Computed volume per atom, formation energy and density for crystals of space group Cm that contain oxygen

Using SevenNet-l3i5 in SevenNet, we calculated the volume per atom, formation energy and density of 10 crystals of space group Cm that contain oxygen, and the results are listed below. The column for mean atomic mass is taken from the formula of each crystal, not from the calculations.

```
crystal     volume per atom (Å³)  mean atomic mass (u)  formation energy (eV/atom)  density (g/cm³)
ScAl3O6                   10.574                  22.2                     -3.1052             3.48
Y2ScNbO7                  16.277                  38.9                     -3.2441             3.97
ScGa3O6                   11.565                  35.0                     -2.2651             5.03
CaZn4CdO6                 13.995                  42.5                     -1.5589             5.04
Al3BiO6                   12.164                  38.6                     -2.3711             5.27
ScInO3                    13.064                  41.6                     -2.4760             5.28
ZnGeO3                    11.451                  37.2                     -1.4169             5.39
MgCd7O8                   16.443                  58.7                     -1.2028             5.93
ScIn3O6                   13.429                  48.5                     -1.9876             6.00
BaSrZrHfO6                14.645                  59.1                     -3.3023             6.70
```

There is a general tendency for the volume per atom to be larger in crystals whose mean atomic mass is higher. Exceptions exist. Take ScIn3O6: its mean atomic mass, 48.5 u, is higher than that of Y2ScNbO7, 38.9 u. Yet its volume per atom, 13.429 Å³, is smaller than that of Y2ScNbO7, 16.277 Å³.

The largest volume per atom in the table belongs to MgCd7O8 (16.443 Å³). The smallest volume per atom belongs to ScAl3O6 (10.574 Å³). The series ScAl3O6 10.574 Å³, ScGa3O6 11.565 Å³, ScIn3O6 13.429 Å³ swaps a single element for the next one down the same group, and the volume per atom goes up each time. A similar mean atomic mass does not guarantee a similar volume per atom. For Y2ScNbO7 the values are 38.9 u and 16.277 Å³, for Al3BiO6 they are 38.6 u and 12.164 Å³.